### Crystals that contain rhodium, computed net spin moment per atom and basal-plane product of resistivity and mean free path

The table below lists the net spin moment per atom and basal-plane product of resistivity and mean free path of 8 crystals that contain rhodium, calculated with PBEsol in VASP. Unlike the other columns, the mean atomic mass is not obtained from the calculations but from the composition.

| crystal | net moment per atom (μB) | mean atomic mass (u) | basal-plane product of resistivity and mean free path (×10⁻¹⁶ Ω m²) |
|---|---|---|---|
| Al3CoNiRh (P4mm) | 0.07 | 50.25 | 11.6 |
| NiRh2 (P-3m1) | 0.18 | 88.17 | 4.0 |
| AgRh (P4/mmm) | 0.30 | 105.39 | 5.3 |
| AlCoNiRh (I-4m2) | 0.52 | 61.88 | 8.3 |
| Co2RhRu (P3m1) | 0.74 | 80.46 | 5.5 |
| CoRh (P4/nmm) | 0.86 | 80.92 | 4.6 |
| Co2NiRh (P3m1) | 1.15 | 69.87 | 5.8 |
| Co2NiRh (P4/mmm) | 1.17 | 69.87 | 4.8 |

The basal-plane product of resistivity and mean free path and the mean atomic mass tend to move in opposite directions: where the basal-plane product of resistivity and mean free path is larger, the mean atomic mass is mostly lower. AgRh and CoRh run against this tendency. AgRh has the larger basal-plane product of resistivity and mean free path of the two (5.3 ×10⁻¹⁶ Ω m² against 4.6 ×10⁻¹⁶ Ω m²), yet its mean atomic mass is higher (105.39 u against 80.92 u).